Crystals of space group P6_3/mmc that contain oxygen compared by band gaps

Using FLEUR MaX-R8.1 with PW91, we obtained the band gaps of 9 crystals of space group P6_3/mmc that contain oxygen, listed in the table below. All crystals entered the calculations in structures previously relaxed with PBE. Mean atomic masses are taken from the formulas and do not depend on the calculations. PW91 usually gives band gaps smaller than those measured.

| crystal | mean atomic mass (u) | band gap (eV) |
|---|---|---|
| GaInO3 | 46.51 | 1.31 |
| LaAgO2 | 69.69 | 2.89 |
| YAgO2 | 57.19 | 2.51 |
| ScInO3 | 41.55 | 2.21 |
| NiAgO2 | 49.64 | 0.00 |
| GaAgO2 | 52.40 | 0.58 |
| ScAgO2 | 46.21 | 2.18 |
| InCuO2 | 52.59 | 0.23 |
| AgBiO2 | 87.21 | 0.77 |

Knowing the mean atomic mass of a crystal here says little about its band gap. Along ScAgO2 2.18 eV, YAgO2 2.51 eV, LaAgO2 2.89 eV, where a single element moves down its group, the band gap rises steadily.